Table of Fermi velocity, formation energy and mean nearest-neighbour distance for crystals of three elements

Below you'll find 7 crystals of three elements with their Fermi velocity, formation energy and mean nearest-neighbour distance. These are calculated values. The method was rev-vdW-DF2, run in Quantum ESPRESSO.

```
crystal  structure  mean Fermi velocity (×10⁵ m/s)  formation energy (eV/atom)  mean nearest-neighbour distance (Å)
Li2MgIn    Heusler                            10.0                     -0.2422                                 2.89
CdGeSe        P3m1                             6.5                     -0.0898                                 2.79
BeSiP2       P-6m2                             6.4                      0.3835                                 2.19
PdTeSe        P3m1                             5.8                     -0.2954                                 2.63
BSbN2         Cmm2                             4.5                      0.2733                                 1.62
TiSeS         P3m1                             3.5                     -1.3406                                 2.46
ZnSiN2       P-6m2                             3.4                      0.3868                                 1.83
```

The largest mean nearest-neighbour distance belongs to Li2MgIn, with 2.89 Å. The smallest belongs to BSbN2, with 1.62 Å. Crystals with a higher Fermi velocity mostly have a larger mean nearest-neighbour distance as well. It is a tendency, not a strict rule. BeSiP2 is one case that doesn't fit. Its Fermi velocity of 6.4 ×10⁵ m/s is higher than the 5.8 ×10⁵ m/s of PdTeSe. Its mean nearest-neighbour distance of 2.19 Å is smaller than the 2.63 Å of PdTeSe. CdGeSe has a Fermi velocity of 6.5 ×10⁵ m/s and BeSiP2 one of 6.4 ×10⁵ m/s, nearly the same. The mean nearest-neighbour distance is 2.79 Å for CdGeSe but 2.19 Å for BeSiP2.